We calculated the effective electron mass and minimum direct gap for 10 crystals that contain tantalum with PBEsol in GPAW, and the results are listed below.

\begin{tabular}{lrr}
\hline
crystal & electron mass (mₑ) & minimum direct gap (eV) \\
\hline
TaPb2BiO6 (Fm-3m) & 0.315 & 0.74 \\
TaV2BiO10 (P4) & 1.158 & 1.11 \\
TaAu3Te2Se2 (Cmm2) & 0.235 & 1.13 \\
LaTaSn2O6 (Fm-3m) & 0.256 & 1.17 \\
Ta3N5 (Cmcm) & 0.387 & 1.39 \\
TaV2SbO10 (P4) & 1.250 & 2.21 \\
Sc2TaNbO8 (Pnc2) & 1.682 & 3.08 \\
YTaO4 (P2\_1) & 1.378 & 3.31 \\
ScTa2AlO8 (P2) & 1.843 & 3.79 \\
LaScTa2O8 (P2) & 2.328 & 3.98 \\
\hline
\end{tabular}

The largest effective electron mass belongs to LaScTa2O8 (2.328 mₑ), and the smallest to TaAu3Te2Se2 (0.235 mₑ). As a general tendency, the effective electron mass is larger where the minimum direct gap is larger.

Here is one case that does not fit: the minimum direct gap is 1.13 eV for TaAu3Te2Se2 and 0.74 eV for TaPb2BiO6, while the effective electron mass is 0.235 mₑ for TaAu3Te2Se2 and 0.315 mₑ for TaPb2BiO6, so TaAu3Te2Se2 has the smaller effective electron mass of the two. If you take only the 3 crystals that contain scandium, their effective electron mass averages 1.951 mₑ, compared with 0.711 mₑ for the rest. A similar minimum direct gap does not mean a similar effective electron mass: TaV2BiO10 and TaAu3Te2Se2 have 1.11 eV and 1.13 eV, but 1.158 mₑ and 0.235 mₑ. Calculations of this kind say nothing about whether each of these crystals can be made, and some of them exist only on paper.